**Log entry: minimum direct gaps of crystals that contain antimony**

The numbers in this table are calculated, not measured: minimum direct gaps for 11 crystals that contain antimony, from r2SCAN runs in GPAW 26.7.0. The crystal structures were relaxed beforehand with rev-vdW-DF2. The mean atomic mass doesn't depend on the calculations at all. It follows from the formula.

\begin{tabular}{lrrr}
\hline
crystal & structure & minimum direct gap (eV) & mean atomic mass (u) \\
\hline
GeBi3SbTe7 & P3m1 & 0.5 & 142.9 \\
YGe2SbTe5 & P3m1 & 0.5 & 110.4 \\
GeBi2Sb2Se7 & P3m1 & 0.3 & 107.2 \\
ScGe2SbTe5 & P3m1 & 0.4 & 105.6 \\
Sc2GeSb2Se7 & P-3m1 & 0.6 & 79.9 \\
GeBi2Sb2S7 & P3m1 & 0.6 & 79.9 \\
ScGe2SbSe5 & P3m1 & 0.8 & 78.5 \\
Sc2GeSb2S7 & P-3m1 & 0.9 & 52.5 \\
ScGe2SbS5 & P3m1 & 0.9 & 52.5 \\
WSiSb2O8 & Pm & 2.5 & 48.6 \\
LiSbO2 & P4mm & 2.0 & 40.2 \\
\hline
\end{tabular}

Roughly speaking, minimum direct gap runs against mean atomic mass: a higher mean atomic mass mostly goes with a smaller minimum direct gap. GeBi3SbTe7 and GeBi2Sb2Se7 don't fit this. The mean atomic mass of GeBi3SbTe7 is higher (142.9 u vs. 107.2 u), but its minimum direct gap of 0.5 eV is larger than the 0.3 eV of GeBi2Sb2Se7. The minimum direct gap runs from 0.3 eV for GeBi2Sb2Se7 up to 2.5 eV for WSiSb2O8.